The calculations used r2SCAN in the unnamed plane-wave code and cover 9 films that contain oxygen. For each, the table gives the band gap, ionisation energy and electron affinity. Before these calculations, the structures were relaxed with PBE, which is a different method.

| crystal | crystal structure | film | band gap (eV) | ionisation energy (eV) | electron affinity (eV) |
|---|---|---|---|---|---|
| V2Cd2O7(110) | C2/m | 16.6 Å | 2.9 | 7.5 | 4.56 |
| YTaPb2O6(010) | Amm2 | 9.3 Å | 2.9 | 6.3 | 3.44 |
| Ta2O5(010) | Pmmn | 6.6 Å | 2.4 | 5.9 | 3.49 |
| NaLaSeO(11-20) | R3m | 12.0 Å | 2.2 | 4.3 | 2.03 |
| SnO2(0001) | P3_221 | 10.6 Å | 2.2 | 7.8 | 5.62 |
| MgGeO3(001) | C2/m | 11.5 Å | 1.9 | 6.6 | 4.70 |
| GeO2(110) | rutile | 12.7 Å | 1.8 | 8.3 | 6.46 |
| AlInO3(11-20) | R3m | 9.8 Å | 1.8 | 6.0 | 4.20 |
| Mg2ZnO3(001) | Immm | 4.5 Å | 0.9 | 4.1 | 3.15 |

Crystals with a larger electron affinity tend to have a higher ionisation energy as well. The tendency does not hold for Ta2O5(010) and YTaPb2O6(010). Although Ta2O5(010) has a larger electron affinity, 3.49 eV compared with 3.44 eV, its ionisation energy of 5.9 eV is lower than the 6.3 eV of YTaPb2O6(010). GeO2(110) shows the highest ionisation energy, 8.3 eV. At the other end, Mg2ZnO3(001) has the lowest ionisation energy, 4.1 eV.